### Crystals of space group P3m1: mean nearest-neighbour distance and density

This table holds calculated mean nearest-neighbour distance and density for 13 crystals of space group P3m1. The calculations used revTPSS and were run in VASP 6.6.1. Mean atomic mass comes from the chemical formula, not from the calculations.

```
crystal   mean nearest-neighbour distance (Å)  mean atomic mass (u)  density (g/cm³)
Hg2SeS                                   2.61                128.05             7.52
In2SbP                                   2.64                 95.59             5.24
Si3SnC4                                  1.91                 31.38             4.45
Ga2SbP                                   2.44                 73.05             4.98
Y2CdSe4                                  2.66                 86.59             4.25
InAlSb2                                  2.72                 96.33             4.98
GaInSb2                                  2.70                107.02             5.58
Si5Ge2Sn                                 2.39                 50.55             3.84
Al2SbP                                   2.46                 51.67             3.47
Cd2TeSe                                  2.71                107.85             5.58
SiC                                      1.88                 20.05             3.22
Si3Ge                                    2.37                 39.22             3.14
GaIn2N3                                  2.06                 56.90             6.56
```

Hg2SeS has the highest density in the table, at 7.52 g/cm³. Si3Ge has the lowest, at 3.14 g/cm³. The density and the mean atomic mass tend to increase together in this table. The tendency does not hold for GaIn2N3 and InAlSb2. Here GaIn2N3 has the higher density, 6.56 g/cm³ against 4.98 g/cm³, but a lower mean atomic mass, 56.90 u against 96.33 u. The volume per atom of InAlSb2 is 32.12 Å³, against 14.41 Å³ for GaIn2N3. This explains why InAlSb2 is less dense despite its heavier atoms. Density is mean atomic mass over volume per atom. Consider Al2SbP 3.47 g/cm³, Ga2SbP 4.98 g/cm³, In2SbP 5.24 g/cm³. Only one element differs, moving down a group, and the density rises throughout. The mean density is 3.66 g/cm³ for crystals that contain silicon, of which there are 4. For the rest it is 5.35 g/cm³.